Table of distance to the site's neighbours and change in volume per atom for point defects in crystals that contain nickel

For 15 point defects in crystals that contain nickel, the distance to the site's neighbours and change in volume per atom were calculated with r2SCAN using GPAW 26.7.0, and the results are collected below.

```
crystal       crystal structure                      defect  mean distance to neighbours (Å)  change in volume (%)
In3Ni2Au2Sn3               P3m1                    16.7% Ga                           2.8546                 -1.22
Ti4Ni4Si3Ge                  Pm                      25% Ag                           2.7427                  5.19
Ni4Pt3SiGe3                P3m1                    16.7% Sb                           2.6319                  3.06
CoNiTe2                   P-3m1                    16.7% Sb                           2.6143                 -0.98
Co3NiSi4                     R3                      25% Al                           2.5561                  2.25
NiRuSi2                  Pmn2_1                      25% Al                           2.5180                  2.01
NiRhAs                   P4/nmm                      25% Zn                           2.5034                 -0.69
Co2NiS4                  spinel  Sb-doped, cell of 28 atoms                           2.4534                  5.59
Ni4Si3Ge                   Amm2                    16.7% Al                           2.4079                  0.38
NiS2                       Pa-3                    12.5% Se                           2.3702                  2.46
CoNi2Si6                   Immm                    16.7% Ge                           2.3678                  2.71
Co3NiSi8                 I4/mmm                    12.5% Ge                           2.3555                  1.77
CaNiGeH                  P4/nmm                      25% Ga                           2.3500                  0.04
NiSi2                  fluorite                      25% Co                           2.3062                 -1.78
Ni2B                     I4/mcm                      25% Ga                           2.2905                 10.29
```

The largest change in volume per atom belongs to Ni2B with 25% Ga, and the smallest to NiSi2 with 25% Co. Sorting the crystals by change in volume per atom does not bring any clear order into the distance to the site's neighbours.